Calculations with vdW-DF-C09 in SIESTA give the band gap and effective electron mass of the 7 crystals that contain titanium listed in the table below. One column stands apart: the mean atomic mass is fixed by the formula and is not a result of the calculations.

```
crystal,mean atomic mass (u),band gap (eV),electron mass (mₑ)
TiSi4C5 (I-4m2),22,0.920,1.4
Ba2TiPbO6 (Fm-3m),63,1.193,0.4
BaTiO3 (cubic perovskite),47,1.765,0.6
CdTiO3 (I4/mcm),42,1.793,0.3
SrTiSnPbO6 (P4/mmm),56,1.809,0.4
SrTiO3 (cubic perovskite),37,1.838,0.5
NaTi2BiO6 (P4/mmm),42,1.982,0.7
```

The band gap spans a range from 0.920 eV for TiSi4C5 up to 1.982 eV for NaTi2BiO6. The band gap and the effective electron mass do not appear to be related in any clear way for these crystals.